Crystals of space group Cm that contain selenium and their calculated mean nearest-neighbour distance, formation energy and effective hole mass

For 10 crystals of space group Cm that contain selenium, the mean nearest-neighbour distance, formation energy and effective hole mass given below were obtained from r2SCAN+D3(BJ) calculations performed with the unnamed code.

| crystal | mean nearest-neighbour distance (Å) | formation energy (eV/atom) | hole mass (mₑ) |
|---|---|---|---|
| Bi3SbTe3Se3 | 2.91 | -0.31 | 0.143 |
| BiSbTeSe2 | 2.91 | -0.31 | 0.404 |
| W2MoTe3Se3 | 2.59 | -0.38 | 1.185 |
| AlGa2Tl3TeSe5 | 2.51 | -0.48 | 0.199 |
| Ga3In3Te4Se2 | 2.61 | -0.48 | 0.410 |
| Al2GaTl3TeSe5 | 2.50 | -0.52 | 0.262 |
| Ga4TeSe2S | 2.44 | -0.62 | 0.352 |
| Mo5Te2Se8 | 2.55 | -0.65 | 1.026 |
| GaIn5Se6 | 2.59 | -0.66 | 0.239 |
| W2MoSeS5 | 2.41 | -0.96 | 0.701 |

For most of the crystals, a larger mean nearest-neighbour distance goes together with a higher formation energy. One departure from the trend involves GaIn5Se6 and Al2GaTl3TeSe5: GaIn5Se6 has the larger mean nearest-neighbour distance of the two (2.59 Å versus 2.50 Å) but the lower formation energy (-0.66 eV/atom versus -0.52 eV/atom).

It should be kept in mind that not all of these crystals are necessarily synthesisable. The calculations do not address this, and some of the structures are purely hypothetical.